### Crystals that contain molybdenum and their computed bulk modulus, density and Young's modulus

Here we gather the calculated bulk modulus, density and Young's modulus of 17 crystals that contain molybdenum. Every value was obtained with PBEsol using the unnamed plane-wave code.

```
crystal,structure,bulk modulus (GPa),density (g/cm³),Young's modulus (GPa)
WMo2N3,C2/m,391.6,11.76,606.8
Ta3Mo3C4N2,P2,353.9,11.93,563.1
Mo4C3,Cmmm,338.8,9.09,490.4
Nb3Mo3C2N4,P-3m1,337.1,8.54,519.0
TaW12Mo,P-1,313.4,18.67,385.3
TiMo2B6,R-3m,295.6,6.59,477.8
RhIrMo6,P-4m2,294.6,12.04,300.2
PtRhMo2,P4mm,283.2,13.77,276.0
TaRhWMo,F-43m,274.4,15.07,225.6
Ti3Mo3C2O4,P-3m1,269.9,7.13,359.5
NbRuMo2,F-43m,266.6,10.44,270.4
Ta5Mo3,P4/mmm,234.7,14.90,180.0
W3MoSi8,P2/m,229.5,9.05,461.9
CoMoSi4,Cmmm,190.4,5.83,210.8
MoO3,Cmcm,110.9,4.24,135.2
KLaMoO4,P4/nmm,98.3,5.53,114.4
HfMoO5,Pmc2_1,23.1,4.83,32.7
```

A general trend links the two properties, in that a higher Young's modulus usually comes with a higher bulk modulus. W3MoSi8 and PtRhMo2 run against this tendency. W3MoSi8 has the higher Young's modulus (461.9 GPa against 276.0 GPa), while its bulk modulus of 229.5 GPa is lower than the 283.2 GPa of PtRhMo2. If we separate out the 4 crystals that contain oxygen, their mean bulk modulus is 125.5 GPa, while the others average 292.6 GPa.